**Table of net spin moments per atom for crystals of two elements**

For 7 crystals of two elements, net spin moments per atom were calculated with TPSS using VASP 6.6.1 and are tabulated below. Geometries come from a prior relaxation with PBEsol. The formula alone gives the mean atomic mass. It is not a calculated result.

| crystal | net moment per atom (μB) | mean atomic mass (u) |
|---|---|---|
| Fe3O4 (Fd-3m) | 0.9 | 33.08 |
| NiAg (CsCl type) | 0.1 | 83.28 |
| VPd3 (I4/mmm) | 0.0 | 92.55 |
| Ni3Pt (Cu3Au type) | 0.6 | 92.79 |
| CrSb2 (Pnnm) | 0.7 | 98.51 |
| FeW (Cmmm) | 0.0 | 119.84 |
| MnAu3 (Cmmm) | 1.1 | 161.46 |

No clear link between mean atomic mass and net spin moment per atom appears in these data.